This table holds calculated longitudinal speed of sound, minimum direct gap and elastic constant C12 of 11 crystals of three elements. Method: r2SCAN+rVV10, program: unnamed code.

| crystal | longitudinal speed of sound (km/s) | minimum direct gap (eV) | C12 (GPa) |
|---|---|---|---|
| GaAlN2 (P3m1) | 8.799 | 3.4 | 139 |
| InBO3 (R-3c) | 7.154 | 4.1 | 148 |
| YPtSb (half-Heusler) | 4.390 | 0.5 | 75 |
| WPbO4 (I4_1/a) | 3.717 | 3.7 | 78 |
| Al3As2P (P3m1) | 6.610 | 2.8 | 51 |
| ZrZnF6 (Fm-3m) | 6.303 | 6.8 | 39 |
| TaCu3Te4 (P-43m) | 3.167 | 1.7 | 22 |
| TaCu3Se4 (P-43m) | 3.429 | 2.2 | 19 |
| GaBO3 (R-3c) | 8.705 | 5.1 | 169 |
| GaAlP2 (P-4m2) | 7.086 | 1.9 | 34 |
| WPbSe4 (I4_1/a) | 2.602 | 0.8 | 36 |

Elastic constant C12 ranges from 19 GPa for TaCu3Se4 to 169 GPa for GaBO3. The longitudinal speed of sound and the elastic constant C12 tend to rise together: a higher longitudinal speed of sound mostly comes with a higher elastic constant C12.

GaAlP2 does not fit this trend. Its longitudinal speed of sound is higher than that of WPbO4 (7.086 km/s against 3.717 km/s), yet its elastic constant C12 is lower (34 GPa against 78 GPa). Mean elastic constant C12: 132 GPa for the 3 crystals that contain oxygen, 52 GPa for the rest.